## Table of point defects in crystals that contain nitrogen with computed distance to the site's neighbours and change in volume per atom

We computed distance to the site's neighbours and change in volume per atom with CHGNet 0.3.0+D3(BJ) in the chgnet package for 11 point defects in crystals that contain nitrogen, and the table gives the results.

```
crystal     crystal structure                      defect  mean distance to neighbours (Å)  change in volume (%)
BaSi6N8O                 Imm2  Ga-doped, cell of 32 atoms                            1.851                   2.2
MgSiN2                    R3m   O-doped, cell of 28 atoms                            1.880                   1.6
Ge3Sn3N8                   Pm  Al-doped, cell of 28 atoms                            1.883                  -0.7
GaBPN                   P-6m2   C-doped, cell of 36 atoms                            1.892                  -1.3
AlGaB4N6                   Pm  Zn-doped, cell of 24 atoms                            1.894                   6.1
Zn3Si2GeN6               P31m  Al-doped, cell of 36 atoms                            1.916                   0.3
AlBN2                      Cm                    16.7% Zn                            1.966                   6.5
Ge3N4                   Fd-3m                     12.5% C                            1.983                   1.7
Si3N4                    P31c   S-doped, cell of 28 atoms                            2.078                   4.1
Mg6SbPN2               P4/mmm                       25% O                            2.119                  -0.7
MgGeN2                   R-3m  In-doped, cell of 28 atoms                            2.257                   3.5
```

The change in volume per atom and the distance to the site's neighbours appear to vary independently across this table. Looking at the distance to the site's neighbours, In-doped MgGeN2 sits at the top with 2.257 Å, while Ga-doped BaSi6N8O is at the bottom with 1.851 Å.